This table holds 16 films that contain tin. Its columns give the minimum direct gap and surface energy. All values came from HSE06 calculations in the unnamed plane-wave code.

```
crystal	crystal structure	film	minimum direct gap (eV)	surface energy (J/m²)
Ca2SnO4(100)	Pbam	8.6 Å	3.03	1.676
SnO2(110)	Pbcn	11.0 Å	2.90	1.384
CaSnO3(10-11)	R-3	18.2 Å	3.84	1.355
Sr2SnO4(110)	Cmce	7.8 Å	4.03	1.091
CdSnO3(11-20)	R3c	5.5 Å	2.38	1.030
Cd2SiSnP4(100)	I-4	8.6 Å	1.55	0.874
Ba2Sn3O8(110)	C2/m	17.1 Å	3.70	0.800
Zn2GeSnAs4(100)	I-4	5.7 Å	0.47	0.752
BeAg2SnS4(100)	I-4	5.6 Å	2.97	0.556
SnPb3O6(11-20)	R-3	5.9 Å	2.59	0.389
GeSn4Te5(100)	I4	4.9 Å	0.86	0.234
CdSn4Se5(100)	I4/m	9.3 Å	1.45	0.210
Ag2SnSeS2(100)	Cmc2_1	6.1 Å	2.88	0.139
Ag2SnTe2Se(010)	Cmc2_1	20.1 Å	0.87	0.100
MgSn2Pb2Se5(010)	Imm2	12.0 Å	1.36	0.077
Sn2Te5(100)	C2/m	11.7 Å	1.35	0.054
```

We saw a tendency in the table. Where the minimum direct gap was larger, the surface energy was mostly higher too. Ag2SnSeS2(100) went against this. Its minimum direct gap was larger than that of Zn2GeSnAs4(100) (2.88 eV against 0.47 eV). Yet its surface energy was lower: 0.139 J/m² against 0.752 J/m². The mean surface energy was 1.104 J/m² for the 7 crystals that contain oxygen. It was 0.333 J/m² for all other crystals.